# Comparison of effective electron mass and longitudinal speed of sound across crystals that contain cadmium

Below are the effective electron mass and longitudinal speed of sound of 6 crystals that contain cadmium. Every value was computed with PBEsol using VASP.

| crystal | structure | electron mass (mₑ) | longitudinal speed of sound (km/s) |
|---|---|---|---|
| MgZn2CdS4 | Amm2 | 0.191 | 5.11 |
| Ca4ZnCdN4 | Cmmm | 1.026 | 6.04 |
| Cd2TeSe | P-4m2 | 0.046 | 3.38 |
| Cd2HgS3 | P3m1 | 0.047 | 3.82 |
| CdSnO3 | R3c | 0.150 | 5.90 |
| MgSc4CdO8 | F-43m | 0.432 | 7.51 |

Ca4ZnCdN4 has the largest effective electron mass in the table, at 1.026 mₑ, while Cd2TeSe has the smallest effective electron mass, at 0.046 mₑ. Crystals with a larger effective electron mass mostly show a higher longitudinal speed of sound as well, with some exceptions. One exception is MgZn2CdS4 against CdSnO3: MgZn2CdS4 has the larger effective electron mass (0.191 mₑ against 0.150 mₑ), yet its longitudinal speed of sound is lower, at 5.11 km/s compared with 5.90 km/s.